### Films with (100) faces: electron affinity and ionisation energy

For this table I ran VASP 6.6.1 with PW91 on 8 films with (100) faces and took their electron affinity and ionisation energy from the output. The atomic positions and cells were taken from a prior PBEsol relaxation.

\begin{tabular}{lrrrr}
\hline
crystal & crystal structure & film & electron affinity (eV) & ionisation energy (eV) \\
\hline
Sc2AlN3(100) & Cmc2\_1 & 16.0 Å & 1.839 & 2.73 \\
Sr2Ca2SiGe(100) & Pmn2\_1 & 7.4 Å & 2.959 & 3.01 \\
MgHg2SeS2(100) & I-4m2 & 6.3 Å & 4.374 & 5.45 \\
Si3C(100) & Pmn2\_1 & 6.7 Å & 4.610 & 4.75 \\
SiO2(100) & P4\_12\_12 & 10.1 Å & 5.253 & 7.82 \\
LiAlBr4(100) & Cmmm & 12.6 Å & 5.624 & 6.19 \\
TiO2(100) & rutile & 6.9 Å & 5.727 & 7.86 \\
SnO2(100) & rutile & 11.9 Å & 6.614 & 8.11 \\
\hline
\end{tabular}

The spread in ionisation energy is set by SnO2(100), at 8.11 eV, and Sc2AlN3(100), at 2.73 eV. Where the ionisation energy is higher, the electron affinity is mostly larger as well. An exception I noticed is MgHg2SeS2(100): its ionisation energy of 5.45 eV is above the 4.75 eV of Si3C(100), but its electron affinity, 4.374 eV, is smaller than the 4.610 eV I get for Si3C(100).